### Computed electron affinity, minimum direct gap and ionisation energy in films that contain indium

The table below lists the electron affinity, minimum direct gap and ionisation energy of 8 films that contain indium, which I calculated with LDA in CP2K. I should add that the structures themselves were relaxed earlier with PBE, not with the method used for these values.

| crystal | crystal structure | film | electron affinity (eV) | minimum direct gap (eV) | ionisation energy (eV) |
|---|---|---|---|---|---|
| In2Te2S(010) | Cm | 6.4 Å | 4.3 | 1.2 | 5.400 |
| In5AsP4(100) | I-4m2 | 8.5 Å | 4.3 | 1.0 | 5.282 |
| GaInAsP(100) | Pmn2_1 | 8.3 Å | 4.1 | 1.1 | 5.272 |
| Al2GaIn2Sb5(100) | Imm2 | 4.5 Å | 4.0 | 1.3 | 5.158 |
| GaInAs2(010) | Cm | 8.4 Å | 4.2 | 0.8 | 5.017 |
| Ga2In3As5(100) | I-4m2 | 8.5 Å | 4.2 | 0.7 | 4.938 |
| InSb(110) | zinc blende | 14.1 Å | 4.3 | 0.3 | 4.679 |
| Y3In2N5(11-20) | R-3m | 6.9 Å | 3.5 | 0.5 | 3.985 |

The minimum direct gap ranges from 0.3 eV for InSb(110) up to 1.3 eV for Al2GaIn2Sb5(100). As a rough rule, the larger the minimum direct gap, the higher the ionisation energy, with some exceptions. Not every pair fits. For Al2GaIn2Sb5(100) and In5AsP4(100) the minimum direct gap is 1.3 eV and 1.0 eV, the ionisation energy 5.158 eV and 5.282 eV, so Al2GaIn2Sb5(100) has the lower ionisation energy in spite of its larger minimum direct gap.